**Properties of crystals of space group Pnnm: volume per atom, heat capacity at 300 K and Young's modulus**

The table below gives the volume per atom, heat capacity at 300 K and Young's modulus of 10 crystals of space group Pnnm, all calculated with PET-OMAD-S in UPET.

| crystal | volume per atom (Å³) | isobaric heat capacity at 300 K (J/(K·mol of atoms)) | Young's modulus (GPa) |
|---|---|---|---|
| RuSe2 | 17.922 | 23.3 | 194.61 |
| FeSe2 | 15.885 | 23.0 | 219.36 |
| RuAs2 | 16.611 | 23.2 | 245.14 |
| FeTe2 | 20.615 | 23.7 | 163.54 |
| FeS2 | 12.997 | 20.6 | 301.69 |
| OsAs2 | 16.887 | 23.4 | 262.66 |
| FeAs2 | 14.769 | 22.9 | 228.35 |
| CaI2 | 39.659 | 24.9 | 18.98 |
| FeP2 | 12.303 | 20.4 | 330.83 |
| RuP2 | 14.284 | 21.0 | 286.20 |

The volume per atom is largest for CaI2 and smallest for FeP2, the two values being 39.659 Å³ and 12.303 Å³. There is a general tendency for the heat capacity at 300 K to be higher in crystals with a larger volume per atom. One exception is RuSe2: its volume per atom of 17.922 Å³ is larger than the 16.887 Å³ of OsAs2, but its heat capacity at 300 K, 23.3 J/(K·mol of atoms), is lower than that of OsAs2, 23.4 J/(K·mol of atoms).